The table below lists the outward shift of the neighbours, maximum shift of a host atom and defect formation energy of 15 antimony vacancies in crystals that contain antimony, all calculated with PET-MAD-S 1.6 in UPET 0.3.1.

```
crystal      crystal structure                                                                                defect  mean outward shift of neighbours (Å)  max. shift of a host atom (Å)  defect formation energy (eV)
InAu2Sn2Sb               P-4m2                                                          Sb vacancy, cell of 23 atoms                                  0.03                          0.221                           0.2
Cu8Sb3As                  P4mm                                            Sb vacancy (site 2 of 3), cell of 23 atoms                                  0.01                          0.133                           1.5
LaPd2Sb2                P4/nmm                                            Sb vacancy (4-fold site), cell of 29 atoms                                  0.00                          0.159                           1.2
PtSb2                     Pa-3                                                          Sb vacancy, cell of 23 atoms                                  0.00                          0.276                           2.6
LaScSb                  I4/mmm                                                          Sb vacancy, cell of 29 atoms                                 −0.03                          0.060                           4.3
Al2Ga3Sb4As               Imm2                                            Sb vacancy (site 1 of 4), cell of 49 atoms                                 −0.07                          0.717                           3.3
GaIn3Sb3P                 Pmm2                                            Sb vacancy (site 2 of 3), cell of 31 atoms                                 −0.16                          0.708                           2.1
In3Sb2As                  Imm2                Sb vacancy, +2.25% biaxial strain in the (001) plane, cell of 29 atoms                                 −0.22                          0.735                           2.6
AlGa3Sb3As                 R3m  Sb vacancy (site 3 of 3), −1.5% biaxial strain in the (0001) plane, cell of 31 atoms                                 −0.22                          0.425                           3.3
AlGa2Sb3                    Pm                                            Sb vacancy (site 4 of 6), cell of 23 atoms                                 −0.22                          0.645                           3.4
Ga6Sb5P                     Cm                                            Sb vacancy (site 3 of 5), cell of 23 atoms                                 −0.23                          0.750                           3.0
CdSnSb2                    R3m                                  Sb vacancy (next to 1 Cd and 3 Sn), cell of 27 atoms                                 −0.23                          0.423                           1.6
Ga2SbAs                    R3m                                                          Sb vacancy, cell of 51 atoms                                 −0.29                          0.615                           2.7
GaInSb2                    R3m                                  Sb vacancy (next to 1 Ga and 3 In), cell of 27 atoms                                 −0.30                          0.631                           2.0
Al3Ga4Sb7                   Cm                                            Sb vacancy (site 2 of 7), cell of 41 atoms                                 −0.66                          1.357                           3.6
```

On the whole, the outward shift of the neighbours goes down as the maximum shift of a host atom goes up: where the maximum shift of a host atom is larger, the outward shift of the neighbours tends to be smaller. Not every pair fits. The Sb vacancy in Al2Ga3Sb4As has a maximum shift of a host atom of 0.717 Å and the Sb vacancy in CdSnSb2 one of 0.423 Å, so the maximum shift of a host atom of the Sb vacancy in Al2Ga3Sb4As is larger, but the outward shift of the neighbours of the Sb vacancy in Al2Ga3Sb4As is larger: −0.07 Å, compared with −0.23 Å for the Sb vacancy in CdSnSb2. The maximum shift of a host atom spans from 0.060 Å for the Sb vacancy in LaScSb to 1.357 Å for the Sb vacancy in Al3Ga4Sb7.

All defects are neutral, and their energies refer to atoms exchanged with the pure elements.